### Calculated distance to the site's neighbours, maximum gap near the Fermi level and substitution energy for indium-doped crystals

Here we look at 9 indium-doped crystals. Their distance to the site's neighbours, maximum gap near the Fermi level and substitution energy were calculated with r2SCAN+D3(BJ)-ATM in the unnamed plane-wave code and are given in the table.

```
crystal    crystal structure                      defect  mean distance to neighbours (Å)  max. gap near the Fermi level (eV)  substitution energy (eV)
La2MgGeO6                R-3  In-doped, cell of 40 atoms                           2.0920                                4.82                       3.7
ZrGeO4                P4/nbm  In-doped, cell of 24 atoms                           2.0436                                4.07                       2.6
MgWO4                   P2/c  In-doped, cell of 24 atoms                           2.1576                                3.64                       4.2
Sc2Ge2O7                C2/m  In-doped, cell of 33 atoms                           2.0073                                3.48                       3.7
ZnGeO3                  Pnma  In-doped, cell of 40 atoms                           2.1011                                2.60                       2.5
GeO2                    Pbcn  In-doped, cell of 24 atoms                           2.0950                                2.51                       2.7
CdSnO3                   R-3  In-doped, cell of 40 atoms                           2.2374                                1.63                      −0.2
MgSiP2                 I-42d  In-doped, cell of 40 atoms                           2.5663                                1.58                       1.9
Zn3Ga2Se6                 R3  In-doped, cell of 33 atoms                           2.6900                                1.54                       1.6
```

- The substitution energy spans from −0.2 eV for In-doped CdSnO3 to 4.2 eV for In-doped MgWO4.
- Crystals with a higher substitution energy mostly have a larger maximum gap near the Fermi level as well.
- In-doped Sc2Ge2O7 and In-doped ZrGeO4 go against this. Although In-doped Sc2Ge2O7 has the higher substitution energy of the two, 3.7 eV against 2.6 eV, its maximum gap near the Fermi level is smaller, 3.48 eV against 4.07 eV.
- Averaged over the 5 crystals that contain germanium, the substitution energy is 3.0 eV. For the rest it is 1.9 eV.

The defect energies are for neutral defects, with atoms exchanged with the pure elements.